For 8 crystals that contain scandium, the table gives band gap and transverse speed of sound as calculated with PBE in VASP 6.6.1.

| crystal | structure | band gap (eV) | transverse speed of sound (km/s) |
|---|---|---|---|
| Sc3AlN4 | Pm-3m | 0.42 | 6.174 |
| YSc5N6 | C2/m | 0.00 | 5.628 |
| YSc2AlN4 | Cmmm | 0.22 | 5.113 |
| Sc3SnC | Pm-3m | 0.00 | 4.153 |
| YScIn2N4 | C2/m | 1.69 | 3.609 |
| ScPdSb | half-Heusler | 0.28 | 2.560 |
| ScAuGe | half-Heusler | 0.28 | 2.154 |
| Sc2AgAu | Heusler | 0.00 | 2.008 |

No clear link between band gap and transverse speed of sound appears in these data.